## Electron affinity and surface energy of films that contain lithium

Each row of the table belongs to one of 20 films that contain lithium and gives electron affinity and surface energy, calculated with r2SCAN in the unnamed code.

| crystal | crystal structure | film | electron affinity (eV) | surface energy (J/m²) |
|---|---|---|---|---|
| Li3Al2GaO6(010) | C2/m | 4.3 Å | 2.58 | 2.4 |
| LiSiNO(100) | Pca2_1 | 10.5 Å | 2.03 | 1.8 |
| LiTaO3(11-20) | R3c | 7.7 Å | 3.72 | 1.5 |
| Li2SnN2(11-20) | P-3m1 | 6.5 Å | 3.39 | 1.5 |
| Li2VO2F(110) | C2/m | 7.9 Å | 2.56 | 1.2 |
| Li2MgZrO4(100) | I-4m2 | 10.5 Å | 1.83 | 1.0 |
| LiF(110) | rock salt | 9.9 Å | 0.61 | 0.9 |
| LiInO2(100) | I4_1/amd | 8.7 Å | 3.24 | 0.9 |
| Li4HN(001) | I4_1/a | 9.8 Å | 1.19 | 0.9 |
| Li2GeO3(100) | Cmc2_1 | 9.7 Å | 1.94 | 0.7 |
| LiCuS(11-20) | P6_3/mmc | 5.8 Å | 3.11 | 0.7 |
| Li2S(110) | antifluorite | 10.1 Å | 1.68 | 0.6 |
| Li9Bi2Sb(001) | Immm | 14.0 Å | 2.82 | 0.5 |
| Li4CuAuSb2(11-20) | R3m | 11.3 Å | 3.28 | 0.5 |
| Li3AlGa2Se3S3(010) | Cm | 5.5 Å | 3.25 | 0.5 |
| Li2SnF6(10-10) | P-31m | 8.7 Å | 2.82 | 0.4 |
| Li2SO4(100) | P2_1/c | 8.1 Å | 0.78 | 0.3 |
| Li2HIO(001) | Pnma | 13.0 Å | 1.65 | 0.2 |
| LiAgF4(001) | P2_1/c | 12.1 Å | 7.99 | 0.2 |
| Li2ClF(11-20) | P3m1 | 10.7 Å | 1.31 | 0.0 |

Comparing the electron affinity with the surface energy row by row gives no clear pattern.